Here we summarize PBEsol calculations in VASP of the electron affinity, surface energy and ionisation energy for 8 films that contain calcium.

```
crystal            crystal structure    film  electron affinity (eV)  surface energy (J/m²)  ionisation energy (eV)
CaHgF4(100)                     Cmmm  10.9 Å                   6.085                  0.375                   7.793
Ca2Si2As3Br3(010)                 Cm   8.2 Å                   4.253                  0.119                   5.381
CaPbS2(11-20)                   R-3m   4.1 Å                   2.383                  0.459                   5.024
CaCd2As2(11-20)                P-3m1   4.4 Å                   3.622                  0.661                   4.725
CaCuSb(11-20)               P6_3/mmc   6.6 Å                   3.809                  1.023                   4.172
Ca2NCl(11-20)                   R-3m  10.9 Å                   1.617                  1.022                   2.996
CaAs(10-10)                    P-62m   4.5 Å                   2.761                  0.914                   2.794
Ca2AuN(110)                     Cmcm   6.8 Å                   2.445                  1.082                   2.549
```

Of all the crystals listed, Ca2AuN(110) has the highest surface energy (1.082 J/m²) and Ca2Si2As3Br3(010) the lowest (0.119 J/m²). The ionisation energy and the surface energy tend to move in opposite directions, so a higher ionisation energy usually comes with a lower surface energy. One exception is CaCuSb(11-20), with an ionisation energy of 4.172 eV and a surface energy of 1.023 J/m², compared with CaAs(10-10), with an ionisation energy of 2.794 eV and a surface energy of 0.914 J/m². Its ionisation energy is higher, but its surface energy is higher.